### Density of states near the Fermi level, work function and surface energy in a set of films with (110) faces that contain molybdenum

The table below gives the density of states near the Fermi level, work function and surface energy of 6 films with (110) faces that contain molybdenum, calculated with PBEsol in CP2K.

```
crystal         crystal structure    film  DOS within 0.2 eV of the Fermi level (states/eV per atom)  work function (eV)  surface energy (J/m²)
MoC(110)              zinc blende   8.2 Å                                                       0.60                5.04                    2.1
Ta3Co2Mo(110)                Fmm2   8.5 Å                                                       1.04                4.40                    3.2
WMo2(110)                  I4/mmm   8.9 Å                                                       0.81                4.71                    3.3
WMoSi2Ge2(110)               C2/m  12.0 Å                                                       0.45                4.99                    2.0
Mo5As4(110)                  I4/m  13.5 Å                                                       0.57                4.15                    1.1
MoSiGe(110)                  I4mm  11.5 Å                                                       0.51                4.29                    2.2
```

Taken as a whole, the table suggests that a higher density of states near the Fermi level usually accompanies a higher surface energy. An exception is WMo2(110) compared with Ta3Co2Mo(110): although the surface energy of WMo2(110) is higher (3.3 J/m² against 3.2 J/m²), its density of states near the Fermi level is lower (0.81 states/eV per atom against 1.04 states/eV per atom). The surface energy ranges from 1.1 J/m² for Mo5As4(110) up to 3.3 J/m² for WMo2(110).